Point defects in crystals that contain platinum and their calculated maximum shift of a host atom and outward shift of the neighbours

The entries in the table are the maximum shift of a host atom and outward shift of the neighbours of 13 point defects in crystals that contain platinum, computed with SevenNet-0 in SevenNet.

| crystal | crystal structure | defect | max. shift of a host atom (Å) | mean outward shift of neighbours (Å) |
|---|---|---|---|---|
| Al3Pt2 | P-3m1 | Al vacancy (11-fold site), −0.8% biaxial strain in the (0001) plane, cell of 29 atoms | 0.13 | -0.02 |
| NiPtSi | P3m1 | Si vacancy (next to 3 Ni and 4 Pt), cell of 23 atoms | 0.06 | -0.03 |
| K2PtH6 | Fm-3m | H vacancy, cell of 35 atoms | 0.30 | 0.29 |
| PtRu | WC type | Pt vacancy, cell of 35 atoms | 0.20 | -0.12 |
| FePt | P4/mmm | Fe-on-Pt antisite, +1.6% biaxial strain in the (001) plane, cell of 32 atoms | 0.10 | 0.06 |
| Ti2Pt2SiGe | P-4m2 | Ti vacancy (site 1 of 2), −0.75% biaxial strain in the (001) plane, cell of 47 atoms | 0.10 | -0.10 |
| VPt3 | Cu3Au type | V vacancy, cell of 31 atoms | 0.01 | 0.01 |
| Fe2Ni3Pt3 | Pmm2 | Fe vacancy (site 2 of 2), cell of 31 atoms | 0.18 | 0.01 |
| TiPtGe | R3m | Ti vacancy, −0.5% biaxial strain in the (111) plane, cell of 23 atoms | 0.06 | 0.02 |
| PtS2 | – | S vacancy, sheet, cell of 35 atoms | 0.12 | 0.11 |
| PtSeS | – | S-on-Pt antisite, sheet, cell of 36 atoms | 0.27 | 0.00 |
| Pt4Ru | I4/mmm | Pt-on-Ru antisite, cell of 25 atoms | 0.14 | 0.05 |
| Pt4Si3Ge | Pmc2_1 | Si-on-Ge antisite, cell of 32 atoms | 0.13 | -0.06 |

The maximum shift of a host atom ranges from 0.01 Å for the V vacancy in VPt3 to 0.30 Å for the H vacancy in K2PtH6. For these crystals, the maximum shift of a host atom and the outward shift of the neighbours appear to be unrelated.